MACE was used to compute the minimum optical phonon frequency, mean nearest-neighbour distance and maximum zone-centre phonon frequency without LO shift of 14 crystals with the half-Heusler structure with MACE-MPA-0. The table collects the results.

```
crystal	min. optical phonon at Γ (cm⁻¹)	mean nearest-neighbour distance (Å)	max. phonon at Γ, no LO shift (cm⁻¹)
TiCoSb	197.6	2.55	232
PtSiGe	71.0	2.55	237
MnNiSb	184.7	2.56	225
PdSiAs	124.2	2.59	177
TiFeSn	135.7	2.60	183
ZrPtSi	217.0	2.65	277
KAgO	93.5	2.66	221
HfWSi	111.1	2.67	238
AlAgGe	103.7	2.68	221
MnPtSb	152.9	2.71	167
GdNiSb	145.8	2.78	161
LuAlAu	112.5	2.83	200
ThPdSn	118.2	2.95	129
CsNaSe	63.7	3.45	95
```

There is a clear trend. A larger mean nearest-neighbour distance tends to come with a lower maximum zone-centre phonon frequency without LO shift. A few crystals may break it. Not every crystal fits. HfWSi has a larger mean nearest-neighbour distance than PdSiAs, 2.67 Å against 2.59 Å. Yet its maximum zone-centre phonon frequency without LO shift is higher, 238 cm⁻¹ against 177 cm⁻¹.